The following table summarises minimum direct gap, volume per atom and longitudinal speed of sound for 10 crystals that contain tin. The values were computed in the unnamed plane-wave code at the PBEsol level.

```
crystal     structure  minimum direct gap (eV)  volume per atom (Å³)  longitudinal speed of sound (km/s)
PtSnSe4          Imma                      0.3                  25.0                               3.094
Cd2SiSnP4         I-4                      1.2                  22.9                               5.138
Si4Sn            C2/m                      0.4                  22.5                               6.522
SnSiO4          F-43m                      3.0                  22.4                               7.325
ZnAg2SnS4         I-4                      0.4                  22.3                               4.304
BeAg2SnS4         I-4                      0.8                  20.6                               4.570
BaZr2SnO6        Pmm2                      2.9                  14.5                               6.002
TiSnPb2O6       Fm-3m                      2.6                  12.8                               5.204
Ge3Sn3N8         Imm2                      0.5                  11.6                               7.070
Al4SiSnO10       Amm2                      3.7                  10.1                               8.755
```

The longitudinal speed of sound and the minimum direct gap tend to rise together, with a higher longitudinal speed of sound usually accompanied by a larger minimum direct gap. One departure from this is found for Si4Sn compared with Cd2SiSnP4. The longitudinal speed of sound is higher for Si4Sn (6.522 km/s against 5.138 km/s), but the minimum direct gap is smaller (0.4 eV against 1.2 eV). Among the 4 crystals that contain silicon, the longitudinal speed of sound averages 6.935 km/s, against 5.041 km/s among the others.